### Point defects in crystals that contain potassium and their computed maximum shift of a host atom and defect formation energy

For 13 point defects in crystals that contain potassium I ran MACE-MPA-0+D3(BJ) calculations in MACE. The table shows the resulting maximum shift of a host atom and defect formation energy.

```
crystal    crystal structure                                      defect  max. shift of a host atom (Å)  defect formation energy (eV)
K2TaNbO6                Amm2   O vacancy (site 3 of 5), cell of 29 atoms                          0.100                           5.2
KBe2BO3F2                R32                 B vacancy, cell of 35 atoms                          0.139                          10.8
KBr                CsCl type                 K vacancy, cell of 31 atoms                          0.169                           3.3
K3Ta2NbO9              P-3m1  O vacancy (next to 2 Ta), cell of 29 atoms                          0.180                           5.3
K6Si2O7               P2_1/c   O vacancy (site 2 of 4), cell of 29 atoms                          0.198                           6.2
CsK3Cl4                Pm-3m                 K vacancy, cell of 31 atoms                          0.216                           3.2
K3TaNb2O9               Amm2            H interstitial, cell of 31 atoms                          0.274                          -0.1
RbKIBr                P4/mmm                Br vacancy, cell of 31 atoms                          0.293                           3.6
KPH2SO3                   Cm                 H vacancy, cell of 31 atoms                          0.310                           1.6
K2NaNb3O9               P3m1           Cu interstitial, cell of 31 atoms                          0.599                           2.4
RbKSn2O3                R-3m                Sn vacancy, cell of 27 atoms                          0.631                           2.9
KNaBr2F8                I422           Br interstitial, cell of 25 atoms                          1.312                           0.7
K4NaCl5                 I4/m            K interstitial, cell of 31 atoms                          2.595                           0.4
```

In general, the maximum shift of a host atom goes down as the defect formation energy goes up. Where the defect formation energy is higher, the maximum shift of a host atom tends to be smaller. It doesn't hold for every pair. For the Sn vacancy in RbKSn2O3 I get a defect formation energy of 2.9 eV and a maximum shift of a host atom of 0.631 Å, for the H interstitial in K3TaNb2O9 a defect formation energy of -0.1 eV and a maximum shift of a host atom of 0.274 Å, so the Sn vacancy in RbKSn2O3 has the higher defect formation energy but its maximum shift of a host atom is larger. Likewise, the O vacancy in K6Si2O7 has a higher defect formation energy than the O vacancy in K2TaNbO6 (6.2 eV compared with 5.2 eV), and still its maximum shift of a host atom is larger, at 0.198 Å compared with 0.100 Å. The mean maximum shift of a host atom is 1.502 Å among the 3 crystals that contain sodium, against 0.251 Å among those that don't. I get the largest maximum shift of a host atom for the K interstitial in K4NaCl5, 2.595 Å, and the smallest maximum shift of a host atom for the O vacancy in K2TaNbO6, 0.100 Å.